Listed here are 18 crystals of space group I-4 together with their minimum direct gap, effective electron mass, volume per atom and formation energy, which were obtained from PBEsol calculations in VASP.

```
crystal     minimum direct gap (eV)  electron mass (mₑ)  volume per atom (Å³)  formation energy (eV/atom)
SnPbS4                         0.84                0.22                 27.47                     −0.1209
SrCdSn2P4                      0.32                0.07                 27.61                     −0.2046
AlGaIn2P4                      1.43                0.12                 22.64                     −0.3422
In2HgSe4                       0.51                0.07                 28.27                     −0.4348
AlGaIn2N4                      0.95                0.12                 12.99                     −0.5226
Li2AlInTe4                     1.85                0.48                 30.96                     −0.6214
LiGaSnS4                       2.27                0.35                 22.73                     −0.7344
YGaCu2S4                       1.41                0.27                 20.27                     −0.9009
LiLaTe2O8                      2.17                0.47                 13.34                     −1.6875
SiPbO4                         2.31                0.78                 18.11                     −1.6983
Zn4SiSnO8                      1.76                0.25                 12.37                     −1.7529
VBi2PO8                        2.23                2.15                 12.14                     −2.0234
BaCdWMoO8                      2.59                0.88                 14.29                     −2.2060
HfSi2SnO8                      3.00                0.44                  9.69                     −2.7209
LaScAlBiO6                     2.39                0.37                 11.79                     −2.8977
Hf2TaAlO8                      3.67                1.27                 10.34                     −3.3122
ZrHfTi2O8                      3.31                4.95                 10.53                     −3.3764
LuHf2TaO8                      3.90                1.85                 11.17                     −3.4432
```

The 4 crystals that contain hafnium have a mean effective electron mass of 2.13 mₑ, compared with 0.47 mₑ for the rest. There is a general tendency for the minimum direct gap to be larger where the effective electron mass is larger. This does not hold for VBi2PO8 compared with HfSi2SnO8. With a larger effective electron mass, 2.15 mₑ versus 0.44 mₑ, VBi2PO8 nonetheless has a smaller minimum direct gap, 2.23 eV versus 3.00 eV.